**Comparison of band gaps across crystals that contain oxygen**

For 13 crystals that contain oxygen, the band gaps were calculated with PBE, using FLEUR, and the results are collected in the following table. Before the values were computed, the structures were relaxed with PBEsol. The mean atomic mass is included for reference. It is fixed by the formula and does not come from the calculations.

```
crystal,band gap (eV),mean atomic mass (u)
LaScO3 (R-3c),4.10,46.4
ZrSnO4 (I-4m2),3.33,45.7
Sr2HfTiO6 (I4/m),2.83,49.8
ZrSnPb2O6 (Fm-3m),2.59,72.0
HfTi2Pb3O9 (Cmmm),2.10,69.3
AlBiO3 (I4/mcm),1.61,56.8
La3Ti2N3O4 (I-4m2),1.00,51.5
TiSnO3 (P4mm),0.95,42.9
Sr2ScNbO6 (P4/mmm),0.86,40.9
TiFe2O4 (spinel),0.00,31.9
HfV3O8 (C2/m),0.00,38.3
Li2CoNiO4 (Imma),0.00,24.4
AlGaCO (R3m),0.00,31.2
```

As a rule, though not without exceptions, the band gap is larger for those crystals whose mean atomic mass is higher. An exception to this is found in HfTi2Pb3O9 and LaScO3. The mean atomic mass of HfTi2Pb3O9 is higher (69.3 u against 46.4 u), yet its band gap is smaller, at 2.10 eV compared with 4.10 eV.